Let's look at 11 crystals that contain oxygen. We use the unnamed code with r2SCAN+D3(BJ) to calculate their formation energy, mean nearest-neighbour distance and minimum direct gap, and the table sums them up. The mean atomic mass in the table doesn't come from the calculations. We get it straight from the formula.

| crystal | formation energy (eV/atom) | mean atomic mass (u) | mean nearest-neighbour distance (Å) | minimum direct gap (eV) |
|---|---|---|---|---|
| Sr2SnO4 (Cmce) | −2.71 | 51.1 | 2.15 | 3.84 |
| Al2Ga2SnO8 (C2/m) | −2.51 | 33.9 | 1.84 | 3.82 |
| H2C10SO2F4 (P-1) | −0.49 | 13.8 | 1.31 | 3.40 |
| ScAgO2 (R-3m) | −2.52 | 46.2 | 2.08 | 3.24 |
| LiNbO3 (R-3c) | −2.79 | 29.6 | 1.95 | 3.11 |
| SrZrSeO2 (P4/mmm) | −2.83 | 58.0 | 2.38 | 2.75 |
| LiPO2 (P3m1) | −1.53 | 17.5 | 1.80 | 2.56 |
| MgMn2O8 (P-3m1) | −1.51 | 23.8 | 1.63 | 1.91 |
| InGaZnO4 (R3m) | −1.91 | 44.8 | 1.98 | 1.80 |
| LaZr2CuO6 (P4/mmm) | −3.02 | 48.1 | 2.20 | 1.59 |
| MgBi2O6 (C2/m) | −1.24 | 59.8 | 2.01 | 0.45 |

In this table, minimum direct gap and mean atomic mass don't track each other in any clear way. Sr2SnO4 has the largest minimum direct gap in the table, 3.84 eV, and MgBi2O6 has the smallest, 0.45 eV.